Calculated band gaps of crystals of four elements

This exercise uses calculated data for 7 crystals of four elements. The table gives band gaps, obtained with LDA in Elk. The geometries used here come from an earlier relaxation with PBEsol. The mean atomic mass is not a calculated result. It follows directly from the chemical formula.

| crystal | structure | band gap (eV) | mean atomic mass (u) |
|---|---|---|---|
| CsKHCl | P4mm | 2.6 | 52.1 |
| CaLiGaAs2 | P3m1 | 0.0 | 53.3 |
| AlAgSeS | I2_12_12_1 | 1.4 | 61.5 |
| ZrHfCN | P4/mmm | 0.0 | 73.9 |
| La2Al3Ga3Pd4 | P6/mmm | 0.0 | 82.8 |
| AlInHgSe4 | I-4 | 0.8 | 94.0 |
| ZnHgPI | Pmm2 | 1.1 | 106.0 |

We look for a trend between the mean atomic mass and the band gap. This table shows none. Calculations of this kind do not tell us whether all of these crystals can be made. Some of them exist only on paper.